Below are surface energy and mean nearest-neighbour distance of 11 films that contain cadmium. All values were calculated in UPET 0.3.1 with PET-OMAD-S.

| crystal | crystal structure | film | surface energy (J/m²) | mean nearest-neighbour distance (Å) |
|---|---|---|---|---|
| Mg3Cd(0001) | P6_3/mmc | 12.7 Å | 0.59 | 3.07 |
| CaCdPb(10-10) | P-62m | 6.7 Å | 0.77 | 3.05 |
| CdSnTe2(11-20) | R-3m | 4.4 Å | 0.19 | 2.82 |
| ZnCd4Te5(11-20) | R3m | 9.1 Å | 0.25 | 2.72 |
| Cd2TeSe(11-20) | P3m1 | 6.8 Å | 0.26 | 2.64 |
| CdSe(110) | zinc blende | 12.9 Å | 0.34 | 2.60 |
| Cd2TeS(11-20) | R3m | 8.9 Å | 0.23 | 2.56 |
| CdSnAs2(11-20) | R-3m | 4.0 Å | 0.39 | 2.53 |
| ZnCdSe2(11-20) | R3m | 8.3 Å | 0.32 | 2.45 |
| Zn3Cd3TeSe3S2(10-10) | P31m | 12.6 Å | 0.32 | 2.41 |
| CdF2(110) | fluorite | 5.8 Å | 0.64 | 2.28 |

Here the surface energy says little about the mean nearest-neighbour distance. Averaged over the 5 crystals that contain tellurium, the surface energy is 0.25 J/m². Over the others it is 0.51 J/m².